Reflectance at 589 nm and extinction coefficient at 193 nm of crystals that contain mercury: calculated values

Listed below are 15 crystals that contain mercury together with their reflectance at 589 nm and extinction coefficient at 193 nm. These quantities were computed with PBEsol, and the calculations were run in GPAW. The mean atomic mass given in the table is not a result of the calculations. It follows directly from the chemical formula.

```
crystal              mean atomic mass (u)  reflectance at 589 nm (%)  extinction coefficient at 193 nm
HgTe (P6_3/mmc)                       164                         40                             1.606
HgSe (P6_3/mmc)                       140                         32                             1.637
Cu2HgSnTe4 (I-4)                      120                         38                             2.122
Cu2HgGeTe4 (I-42m)                    114                         34                             2.093
Cu2HgGeTe3S (Cm)                      102                         34                             2.094
Cu2HgSnSe4 (I-42m)                     95                         31                             1.958
Ag2HgSnSe2S2 (Fmm2)                    95                         27                             1.890
Ag2HgSnSe2S2 (C2)                      95                         28                             1.823
Cu2HgGeTe2S2 (Fmm2)                    90                         34                             1.980
CuAgHgSiSe4 (I-4)                      89                         30                             1.898
Cu2HgGeTeS3 (Cm)                       78                         33                             1.945
Cu2HgSnS4 (I-4)                        72                         31                             1.838
Cu2HgGeS4 (I-42m)                      66                         31                             1.739
Mg5HgSe2S4 (P3m1)                      51                         18                             1.698
Mg4ZnHgO6 (P-3m1)                      38                         18                             0.707
```

A comparison of averages gives a mean reflectance at 589 nm of 36 % for the 6 crystals that contain tellurium, against 27 % for all other entries. A higher reflectance at 589 nm is, for the most part, accompanied by a higher mean atomic mass. A counterexample is provided by Cu2HgGeTeS3 and Ag2HgSnSe2S2 (Fmm2). With a reflectance at 589 nm of 33 %, Cu2HgGeTeS3 exceeds the 27 % of Ag2HgSnSe2S2 (Fmm2) in this respect, yet its mean atomic mass is lower: 78 u, as opposed to 95 u for Ag2HgSnSe2S2 (Fmm2). A further exception is found for Cu2HgGeTe3S and HgSe: Cu2HgGeTe3S has the higher reflectance at 589 nm of the two (34 % against 32 %), yet its mean atomic mass of 102 u is lower than that of HgSe (140 u).